The table lists the lattice parameter a and density of 12 crystals of space group P3m1 that contain oxygen, calculated with vdW-DF-C09 in SIESTA.

```
crystal  a (Å)  density (g/cm³)
MgZn5O6   3.25              5.2
MgZnO2    3.29              4.2
Zn5CdO6   3.28              5.9
Zn2CuO3   3.21              5.8
ZnGeO2    3.26              5.0
LaYO3     3.79              6.2
MgZn2O3   3.24              4.7
ZnCdO2    3.40              6.2
ZnHgO2    3.34              8.6
Zn2CdO3   3.31              6.1
ZnSnO2    3.32              6.0
Zn5CuO6   3.23              5.7
```

On the whole, the density rises with the lattice parameter a, though not in every case. A counterexample is MgZnO2, whose lattice parameter a of 3.29 Å is larger than the 3.21 Å of Zn2CuO3, while its density, 4.2 g/cm³, is lower than the 5.8 g/cm³ found for Zn2CuO3.